Substitution energy and density of states near the Fermi level in point defects in crystals that contain tungsten

Below are substitution energy and density of states near the Fermi level for 15 point defects in crystals that contain tungsten. All values come from r2SCAN calculations run in GPAW 26.7.0.

| crystal | crystal structure | defect | substitution energy (eV) | DOS within 0.4 eV of the Fermi level (states/eV per atom) |
|---|---|---|---|---|
| Ta2W | P4/mmm | Hf-doped, cell of 24 atoms | 0.4 | 0.899 |
| Ir3W | P6_3/mmc | Mo-doped, cell of 24 atoms | 0.0 | 0.556 |
| ZrW2 | cubic Laves | V-doped, cell of 24 atoms | 0.1 | 0.498 |
| HfWO4 | Cmmm | Ta-doped, cell of 24 atoms | -3.6 | 0.487 |
| WN | WC type | Ru-doped, cell of 36 atoms | -0.2 | 0.436 |
| TaW2MoN4 | P-3m1 | Nb-doped, cell of 32 atoms | -0.3 | 0.416 |
| NbAlWC | P6_3mc | Cd-doped, cell of 32 atoms | 1.0 | 0.407 |
| TaWMoP3 | P3m1 | Ti-doped, cell of 24 atoms | -0.6 | 0.395 |
| NbAl10W | P312 | Hg-doped, cell of 48 atoms | 2.0 | 0.369 |
| WSiC2 | P3m1 | P-doped, cell of 32 atoms | 0.8 | 0.290 |
| NbW2Mo2C5 | P3m1 | Mn-doped, cell of 40 atoms | 1.4 | 0.284 |
| TiAl6W | C2/m | Hf-doped, cell of 48 atoms | 0.3 | 0.249 |
| Al10WMo | P312 | Cd-doped, cell of 36 atoms | 1.6 | 0.205 |
| WSi2 | I4/mmm | Zn-doped, cell of 27 atoms | 4.0 | 0.164 |
| WMoSi3Ge | P4mm | Sn-doped, cell of 24 atoms | 1.9 | 0.136 |

For most crystals, the higher the substitution energy, the lower the density of states near the Fermi level. Hf-doped Ta2W and Ti-doped TaWMoP3 go against this. Hf-doped Ta2W has the higher substitution energy (0.4 eV against -0.6 eV), yet its density of states near the Fermi level, 0.899 states/eV per atom, is higher than that of Ti-doped TaWMoP3, 0.395 states/eV per atom. V-doped ZrW2 and Nb-doped TaW2MoN4 also run against the trend. The substitution energy of V-doped ZrW2 is higher (0.1 eV against -0.3 eV), but the density of states near the Fermi level of V-doped ZrW2, 0.498 states/eV per atom, is higher than the 0.416 states/eV per atom found for Nb-doped TaW2MoN4. The highest density of states near the Fermi level belongs to Hf-doped Ta2W with 0.899 states/eV per atom, the lowest density of states near the Fermi level to Sn-doped WMoSi3Ge with 0.136 states/eV per atom. A mean density of states near the Fermi level of 0.197 states/eV per atom holds for the 3 crystals that contain silicon. The rest average 0.433 states/eV per atom.

Only neutral defects are considered, and the reference for exchanged atoms is the pure elements.